Here are the calculated density and mean nearest-neighbour distance for 17 crystals of space group I4/mmm that contain silicon, obtained with PBEsol in CP2K 2026.2. For completeness: the mean atomic mass is derived from the formula alone.

```
crystal     density (g/cm³)  mean atomic mass (u)  mean nearest-neighbour distance (Å)
LaIr2Si2               11.1                 115.9                                2.570
ScNi2Si2                5.4                  43.7                                2.382
SrCu2Si2                5.3                  54.2                                2.568
ZrFe2Si2                6.4                  51.8                                2.365
CoNi4Si10               4.9                  38.3                                2.317
Si                      2.2                  28.1                                2.350
VSi2                    4.7                  35.7                                2.547
WSi2                    9.9                  80.0                                2.599
Si2Sn                   4.9                  58.3                                2.661
LaRh2Si2                7.7                  80.2                                2.567
LaRu2Si2                7.5                  79.4                                2.556
ZrPt2Si2               11.2                 107.5                                2.477
ZrNi2Si2                6.5                  53.0                                2.376
Co2Pt3Si10              7.5                  65.6                                2.381
ZrPd2Si2                7.6                  72.0                                2.477
ScNbSi4                 4.0                  41.7                                2.598
HfSi2                   8.2                  78.2                                2.673
```

The density is highest for ZrPt2Si2 (11.2 g/cm³) and lowest for Si (2.2 g/cm³). Crystals with a higher mean atomic mass mostly have a higher density as well, though not without exceptions.

Compare Si2Sn with ZrFe2Si2: mean atomic mass 58.3 u against 51.8 u, density 4.9 g/cm³ against 6.4 g/cm³. The mean atomic mass of Si2Sn is higher, and still its density is lower. The heavier atoms of Si2Sn are outweighed by the room they take up: 19.7 Å³ per atom, against 13.5 Å³ for ZrFe2Si2. Because density is mean atomic mass divided by volume per atom, Si2Sn ends up the less dense crystal. With one element replaced by the next down its group, the density rises throughout: ZrNi2Si2 6.5 g/cm³, ZrPd2Si2 7.6 g/cm³, ZrPt2Si2 11.2 g/cm³. Of the crystals, 3 contain lanthanum. Their mean density is 8.8 g/cm³, that of the others 6.3 g/cm³.